Listed here are 9 crystals of two elements with their longitudinal speed of sound, Debye temperature and volume per atom. I obtained every value from PBEsol calculations run in GPAW.

```
crystal  structure  longitudinal speed of sound (km/s)  elastic Debye temperature (K)  volume per atom (Å³)
Li2S      P6_3/mmc                                6.69                         510.57                15.598
FeCo     CsCl type                                6.45                         515.31                11.106
HfC      rock salt                                6.32                         552.17                12.312
ZrH2        I4/mmm                                5.68                         392.18                 8.879
CuPt        P4/mmm                                4.42                         293.33                13.345
LiPd     CsCl type                                4.14                         290.44                12.900
InAs          Pa-3                                3.87                         236.67                25.431
InS           Pnnm                                3.42                         230.31                22.944
AgI      rock salt                                3.01                         155.12                26.980
```

Where the volume per atom is larger, the Debye temperature tends to be lower. Li2S goes against this. Its volume per atom is larger than that of LiPd (15.598 Å³ against 12.900 Å³), yet its Debye temperature is higher (510.57 K against 290.44 K). AgI has the largest volume per atom in the table, at 26.980 Å³, and ZrH2 the smallest, at 8.879 Å³.